This table collects elastic constant C33, mean nearest-neighbour distance and shear modulus for 14 crystals of space group I-4, all obtained from PET-MAD-S 1.6 calculations in UPET.

| crystal | C33 (GPa) | mean nearest-neighbour distance (Å) | shear modulus (GPa) |
|---|---|---|---|
| Hg5Te4Se | 47.1 | 2.771 | 11.63 |
| AlGaAg2Te4 | 55.1 | 2.676 | 16.80 |
| MgCu2PbTe4 | 50.5 | 2.652 | 12.47 |
| ZnCdPb2As4 | 73.1 | 2.550 | 23.34 |
| MgHg4S5 | 63.8 | 2.511 | 13.32 |
| BeHgSn2As4 | 89.6 | 2.420 | 31.53 |
| ZnCu2GeSe4 | 83.4 | 2.409 | 27.15 |
| ZnBeSn2As4 | 95.3 | 2.392 | 37.49 |
| BeCuSn2As4 | 94.6 | 2.374 | 29.63 |
| NbZn2BAs4 | 119.3 | 2.245 | 26.45 |
| ScAl2InN4 | 211.9 | 1.961 | 80.05 |
| BaW2PbO8 | 86.4 | 1.934 | 15.95 |
| Ge5SnN8 | 248.6 | 1.852 | 93.83 |
| HfGe5N8 | 224.1 | 1.851 | 69.65 |

As a rule, the elastic constant C33 is lower for the crystals whose mean nearest-neighbour distance is larger. ZnBeSn2As4 departs from the tendency relative to BaW2PbO8: a larger mean nearest-neighbour distance (2.392 Å against 1.934 Å) with a higher elastic constant C33 (95.3 GPa against 86.4 GPa). Hg5Te4Se has the largest mean nearest-neighbour distance in the table, 2.771 Å, and HfGe5N8 the smallest, 1.851 Å.